## Calculated shear modulus and formation energy of crystals that contain barium

Listed: shear modulus and formation energy of 13 crystals that contain barium. All values were calculated with SevenNet-l3i5 in SevenNet. These results do not establish that every crystal listed can be made. Some have been described only on paper.

| crystal | shear modulus (GPa) | formation energy (eV/atom) |
|---|---|---|
| Ba4CaO5 (I4/m) | 37.25 | -2.537 |
| Ba2CuO2F (R-3m) | 11.36 | -2.391 |
| Ba2Sb2O5 (P2_1/c) | 21.70 | -2.054 |
| BaCaZr2O6 (Pmm2) | 58.55 | -3.178 |
| Ba2HfPbO6 (P4/mmm) | 77.14 | -2.532 |
| BaPbO3 (cubic perovskite) | 60.23 | -1.682 |
| Ba2CuSe3 (P-6) | 2.25 | -1.144 |
| Ba2TaAlO6 (Fm-3m) | 89.89 | -2.986 |
| BaSrHfTiO6 (P4_2/mmc) | 97.49 | -3.226 |
| Ba2SrNb3O9 (Cmmm) | 74.14 | -2.763 |
| BaSrIrO4 (I4mm) | 49.86 | -1.887 |
| BaVBi2 (I4/mmm) | 13.74 | -0.353 |
| Ba2Sc2As2C (P-6m2) | 17.90 | -0.487 |

Shear modulus: maximum for BaSrHfTiO6 (97.49 GPa), minimum for Ba2CuSe3 (2.25 GPa). Where the shear modulus is higher, the formation energy is mostly lower. Ba2HfPbO6 and BaCaZr2O6 run against this. Ba2HfPbO6 has the higher shear modulus (77.14 GPa against 58.55 GPa), but its formation energy, -2.532 eV/atom, is higher than the -3.178 eV/atom of BaCaZr2O6. A mean shear modulus of 57.76 GPa is found for the 10 crystals that contain oxygen, against 11.30 GPa for the rest.